The table below collects the calculated density of states near the Fermi level, net spin moment per atom and Fermi velocity of 9 crystals that contain tungsten, obtained with PBE in FLEUR. Prior to the calculations, PBEsol was used to relax the crystal structures. The mean atomic mass in the table is not a result of the calculations but follows from the formula.

| crystal | DOS within 0.2 eV of the Fermi level (states/eV per atom) | net moment per atom (μB) | mean atomic mass (u) | mean Fermi velocity (×10⁵ m/s) |
|---|---|---|---|---|
| TiNiCuW (F-43m) | 1.380 | 0.000 | 88.49 | 2.0 |
| AlCu2W (Heusler) | 1.112 | 0.000 | 84.48 | 2.6 |
| AlCo2W (Heusler) | 1.023 | 0.501 | 82.17 | 2.2 |
| CoW (WC type) | 1.014 | 0.210 | 121.39 | 3.5 |
| MnW (Cmmm) | 0.854 | 0.622 | 119.39 | 4.6 |
| MnW3 (R-3m) | 0.805 | 0.313 | 151.61 | 4.5 |
| CrWN2 (P-6m2) | 0.786 | 0.189 | 65.96 | 3.2 |
| FeW3 (R-3m) | 0.773 | 0.546 | 151.84 | 4.6 |
| Co3W (Cu3Au type) | 0.751 | 0.135 | 90.16 | 2.3 |

Where the net spin moment per atom is larger, the Fermi velocity is usually higher too. For AlCo2W, the net spin moment per atom of 0.501 μB exceeds the 0.189 μB of CrWN2, yet its Fermi velocity is lower, 2.2 ×10⁵ m/s against 3.2 ×10⁵ m/s, contrary to the trend.